## Density, formation energy and mean nearest-neighbour distance across crystals that contain molybdenum

The rows hold 13 crystals that contain molybdenum. Their density, formation energy and mean nearest-neighbour distance are calculated values, obtained with WC in SIESTA.

```
crystal     structure  density (g/cm³)  formation energy (eV/atom)  mean nearest-neighbour distance (Å)
MoSi2C3          P3m1              4.6                       0.113                                1.920
Mo6O            P-31m              9.8                      -0.094                                2.126
CrW2MoC4           Cm             11.9                      -0.177                                2.133
Mo2C             Pbcn              9.2                      -0.216                                2.094
W2MoSi6          C222              8.7                      -0.409                                2.565
W3Mo2Si10        Fmmm              8.4                      -0.473                                2.601
NbMoSi4          Cmmm              6.0                      -0.548                                2.647
BaMoSe4        I4_1/a              5.0                      -0.822                                2.484
Nb7MoN8          P2/m              8.4                      -1.262                                2.168
Zr2TiMo2N5       R-3m              7.7                      -1.505                                2.180
Zr2Nb2MoN5        R3m              8.1                      -1.514                                2.210
Hf3Nb2MoN6      P-3m1             11.4                      -1.660                                2.212
WMoO6            Pmm2              5.6                      -2.079                                1.828
```

At the top for density stands CrW2MoC4, with 11.9 g/cm³. At the bottom stands MoSi2C3, with 4.6 g/cm³. Density and formation energy show no clear relation in this table.